Calculations with RPBE in GPAW provided the maximum atomic spin moment and degree of spin polarisation near the Fermi level of 13 crystals of two elements, which are listed in the table below. Structural relaxation preceded these calculations and was performed with PBEsol.

| crystal | max. spin moment of an atom (μB) | degree of spin polarisation (%) |
|---|---|---|
| AlCo3 (Cu3Au type) | 1.293 | 79.0 |
| CoCu (WC type) | 1.601 | 65.6 |
| CoCu (Pmmn) | 1.554 | 60.3 |
| CrB2 (P6/mmm) | 0.833 | 58.1 |
| FePd (P4/mmm) | 2.887 | 57.2 |
| FeGe (P6/mmm) | 1.378 | 52.0 |
| Mn3Ge (Pm-3n) | 0.812 | 42.2 |
| FeNi (P4/mmm) | 2.594 | 34.9 |
| VGe3 (Pm-3n) | 1.415 | 34.5 |
| Co2Mo (cubic Laves) | 0.622 | 22.5 |
| CoIr2 (CdI2 type) | 1.470 | 16.0 |
| MnSe (NiAs type) | 3.611 | 3.0 |
| Al4Mo (Immm) | 0.392 | 2.7 |

The highest degree of spin polarisation near the Fermi level in the table belongs to AlCo3 (79.0 %), the lowest to Al4Mo (2.7 %). The values in the table reveal no clear connection between maximum atomic spin moment and degree of spin polarisation near the Fermi level.